The minimum direct gap and volume per atom listed here for 9 crystals of space group Fm-3m are calculated values. We obtained them with AM05 in SIESTA.

```json
[
  {"crystal": "RbLiTa2O6", "minimum direct gap (eV)": 2.1, "volume per atom (Å³)": 12.589},
  {"crystal": "Ba2TaAlO6", "minimum direct gap (eV)": 3.6, "volume per atom (Å³)": 12.659},
  {"crystal": "TiSnPb2O6", "minimum direct gap (eV)": 2.5, "volume per atom (Å³)": 13.014},
  {"crystal": "Ba2TiSnO6", "minimum direct gap (eV)": 2.7, "volume per atom (Å³)": 13.479},
  {"crystal": "K2PtCl6", "minimum direct gap (eV)": 1.7, "volume per atom (Å³)": 26.515},
  {"crystal": "K2PtBr6", "minimum direct gap (eV)": 1.0, "volume per atom (Å³)": 31.206},
  {"crystal": "Cs2PtBr6", "minimum direct gap (eV)": 1.2, "volume per atom (Å³)": 33.295},
  {"crystal": "K2PtI6", "minimum direct gap (eV)": 0.2, "volume per atom (Å³)": 39.523},
  {"crystal": "K2InBiI6", "minimum direct gap (eV)": 0.3, "volume per atom (Å³)": 49.367}
]
```

The minimum direct gap and the volume per atom mostly move in opposite directions: a larger minimum direct gap usually comes with a smaller volume per atom. Compare Ba2TiSnO6 with RbLiTa2O6. Although Ba2TiSnO6 has the larger minimum direct gap (2.7 eV, against 2.1 eV), its volume per atom of 13.479 Å³ is larger than the 12.589 Å³ of RbLiTa2O6. Moving one element down a group of the periodic table while keeping the rest fixed gives K2PtCl6 1.7 eV, K2PtBr6 1.0 eV, K2PtI6 0.2 eV. The minimum direct gap drops at every step. The 4 crystals that contain oxygen have a mean minimum direct gap of 2.7 eV. The others have a mean of 0.9 eV. Of the crystals listed, Ba2TaAlO6 has the largest minimum direct gap (3.6 eV) and K2PtI6 the smallest (0.2 eV).